Calculations with PBE in Quantum ESPRESSO supplied the formation energy, minimum direct gap and effective electron mass shown below for 16 crystals that contain silicon. The column of mean atomic mass is fixed by the formula of each crystal and is not a computed result.

| crystal | structure | formation energy (eV/atom) | minimum direct gap (eV) | mean atomic mass (u) | electron mass (mₑ) |
|---|---|---|---|---|---|
| HfPtSi | half-Heusler | -1.0061 | 2.2 | 133.89 | 1.049 |
| Cd4SiSnO8 | F-43m | -1.4268 | 0.5 | 51.74 | 0.187 |
| HfSiN2O | Cm | -1.7758 | 3.2 | 50.12 | 1.073 |
| Zr2SiPbO8 | I-4 | -2.5376 | 2.1 | 45.48 | 0.847 |
| Zr2HfSiO8 | Cmm2 | -3.0943 | 2.6 | 43.08 | 0.988 |
| SiGeSn2O8 | Pm | -1.7563 | 1.2 | 38.84 | 0.221 |
| Zn4SiSnO8 | F-43m | -1.6121 | 1.3 | 38.31 | 0.231 |
| SiGeS4 | I-4 | -0.4834 | 2.5 | 38.16 | 1.109 |
| MgHfSi2O7 | C2 | -3.0033 | 5.0 | 33.72 | 0.590 |
| ZrSiO4 | I4_1/amd | -3.1341 | 4.8 | 30.55 | 3.284 |
| MgSc2SiO6 | P-6m2 | -2.9204 | 2.2 | 23.83 | 0.625 |
| TiSiO4 | F-43m | -2.8964 | 4.2 | 23.32 | 3.817 |
| SiO2 | C2 | -2.7641 | 5.7 | 20.03 | 0.582 |
| Si2CO6 | C222 | -2.0617 | 6.1 | 18.24 | 0.544 |
| Si2CN4 | Aea2 | -0.6797 | 4.4 | 17.74 | 1.052 |
| SiCO4 | F222 | -1.6833 | 6.3 | 17.35 | 0.603 |

On the whole, the minimum direct gap is smaller where the mean atomic mass is higher. The tendency does not hold for HfSiN2O and Zn4SiSnO8. With a mean atomic mass of 50.12 u, HfSiN2O exceeds Zn4SiSnO8 (38.31 u), while its minimum direct gap of 3.2 eV is larger than the 1.3 eV of Zn4SiSnO8. HfPtSi and SiGeSn2O8 also depart from the tendency: HfPtSi has the higher mean atomic mass (133.89 u against 38.84 u), yet its minimum direct gap of 2.2 eV is larger than the 1.2 eV of SiGeSn2O8. The 3 crystals that contain tin have a mean minimum direct gap of 1.0 eV, against 3.9 eV for the others. The minimum direct gap is largest for SiCO4 and smallest for Cd4SiSnO8, the two values being 6.3 eV and 0.5 eV.